## Reading a table of volume per atom and minimum optical phonon frequency for crystals that contain nickel

We calculated the volume per atom and minimum optical phonon frequency of 12 crystals that contain nickel with vdW-DF-C09, running the calculations in SIESTA. The table gathers the results.

| crystal | structure | volume per atom (Å³) | min. optical phonon at Γ (cm⁻¹) |
|---|---|---|---|
| Hf2Ni | antifluorite | 19.181 | 152.4 |
| In2NiPdSn4 | P-3m1 | 23.118 | 40.7 |
| Fe2Ni | antifluorite | 13.132 | 153.8 |
| Ti3NiSi8 | Pm-3m | 16.543 | -79.0 |
| FeNiPd2 | P2/m | 13.033 | 79.9 |
| NiRu3Si8 | Pm-3m | 14.751 | -85.7 |
| NiCl2 | R-3m | 18.722 | 174.8 |
| NiPdTe4 | P2/m | 23.529 | 82.5 |
| InNiAu2 | P4/mmm | 16.417 | 65.4 |
| NiSi2 | fluorite | 13.318 | 303.4 |
| NiTe | NiAs type | 17.962 | 75.7 |
| NiCu2 | fluorite | 13.095 | 199.7 |

Plotting minimum optical phonon frequency against volume per atom for these crystals would give no clear trend. Start by finding the ends of the range. NiPdTe4 has the largest volume per atom in the table, 23.529 Å³, and FeNiPd2 has the smallest volume per atom, 13.033 Å³. Splitting the table helps here. Crystals that contain palladium, 3 in all, average 19.893 Å³ in volume per atom, and the rest average 15.902 Å³. In the table of phonon frequencies, a negative value stands for an imaginary frequency. An imaginary frequency means that the structure is not stable in this form.